## Bulk modulus and minimum optical phonon frequency for a set of crystals of two elements

Using r2SCAN in VASP, we obtain the bulk modulus and minimum optical phonon frequency of 9 crystals of two elements. The table below lists the results.

| crystal | bulk modulus (GPa) | min. optical phonon at Γ (cm⁻¹) |
|---|---|---|
| SiSn (R-3m) | 56.1 | 57.00 |
| CaPd2 (cubic Laves) | 104.7 | 67.43 |
| ZrAg (P4/nmm) | 115.2 | 125.05 |
| MgH2 (Pnma) | 64.8 | 130.18 |
| Nb2C (CdI2 type) | 233.6 | 157.51 |
| V2In (I4/mmm) | 144.7 | 163.85 |
| NbW (Cmmm) | 250.7 | 168.90 |
| VIr (P4/mmm) | 298.0 | 175.70 |
| Ir2P (antifluorite) | 303.1 | 187.83 |

The table shows a general tendency for the bulk modulus to increase along with the minimum optical phonon frequency, although not in every case. MgH2 and CaPd2 go against this tendency: MgH2 has the higher minimum optical phonon frequency (130.18 cm⁻¹ against 67.43 cm⁻¹), yet its bulk modulus is lower (64.8 GPa against 104.7 GPa). The minimum optical phonon frequency ranges from 57.00 cm⁻¹ for SiSn to 187.83 cm⁻¹ for Ir2P.